**Calculated density of states near the Fermi level, density, formation energy and mean nearest-neighbour distance of crystals that contain oxygen**

This table gives calculated values of the density of states near the Fermi level, density, formation energy and mean nearest-neighbour distance for 7 crystals that contain oxygen. The calculations were carried out with r2SCAN in VASP 6.6.1.

```
crystal,structure,DOS within 0.2 eV of the Fermi level (states/eV per atom),density (g/cm³),formation energy (eV/atom),mean nearest-neighbour distance (Å)
BaBiO3,cubic perovskite,0.15,7.8,-2.0061,2.3706
Mg3CuO4,Pm-3m,0.17,4.5,-2.4529,2.0962
KCaNbWO6,F-43m,0.23,6.0,-2.7103,2.1347
IrWO5,Amm2,0.24,8.2,-1.4969,1.8941
LaTiRuSnO6,F-43m,0.28,6.9,-2.3933,2.1132
Y3CrO6,P-62m,0.54,4.1,-3.2033,2.0541
ZnCu2O3,P-3m1,0.70,7.1,-0.8810,2.1078
```

The highest formation energy in the table belongs to ZnCu2O3 (−0.8810 eV/atom), while Y3CrO6 has the lowest (−3.2033 eV/atom). In general, the formation energy is higher where the density is higher, with some exceptions. Not every pair follows this rule. With 7.8 g/cm³ against 7.1 g/cm³, BaBiO3 has a higher density than ZnCu2O3, but its formation energy is lower: −2.0061 eV/atom compared with −0.8810 eV/atom.